For 13 crystals of space group Imm2 I calculated the density, formation energy and volume per atom with SevenNet-0, using SevenNet 0.13.0, and collected the results in the table below. The mean atomic mass column needs no calculation at all, since the formula fixes it.

```
crystal      density (g/cm³)  formation energy (eV/atom)  mean atomic mass (u)  volume per atom (Å³)
As3N5                   5.09                        0.62                    37                  12.0
SiGe                    3.79                       -0.01                    50                  22.0
GaIn4Sb4As              5.37                       -0.13                   109                  33.7
Al2Ga3Sb5               4.80                       -0.16                    87                  30.2
Al2In3As5               4.76                       -0.33                    77                  27.0
NbCrWN3                 9.98                       -0.47                    62                  10.3
ZrHfTaNb2N5            10.23                       -1.28                    71                  11.5
Hf2TaNb2N5             11.62                       -1.30                    79                  11.3
Mg2Cd3O5                5.15                       -1.67                    47                  15.0
HfTaSiO6                9.02                       -2.51                    54                   9.9
CaTi2PbO6               6.02                       -2.74                    44                  12.1
LaYAl2O6                5.80                       -3.32                    38                  10.8
LaLuAl2O6               7.22                       -3.33                    46                  10.7
```

If you sort by volume per atom, GaIn4Sb4As comes out on top with 33.7 Å³ and HfTaSiO6 at the bottom with 9.9 Å³. As a rough rule, crystals with a higher density here tend to have a smaller volume per atom, though not in every case. For GaIn4Sb4As and SiGe, the density is 5.37 g/cm³ and 3.79 g/cm³, and the volume per atom is 33.7 Å³ and 22.0 Å³. Here the crystal with the higher density has the larger volume per atom, against the tendency. Why is GaIn4Sb4As denser than SiGe when its volume per atom is larger? Its atoms are heavier, 109 u on average against 50 u, and that more than makes up for the extra volume. The mean volume per atom is 24.2 Å³ for the 3 crystals that contain arsenic and 14.4 Å³ for all the others.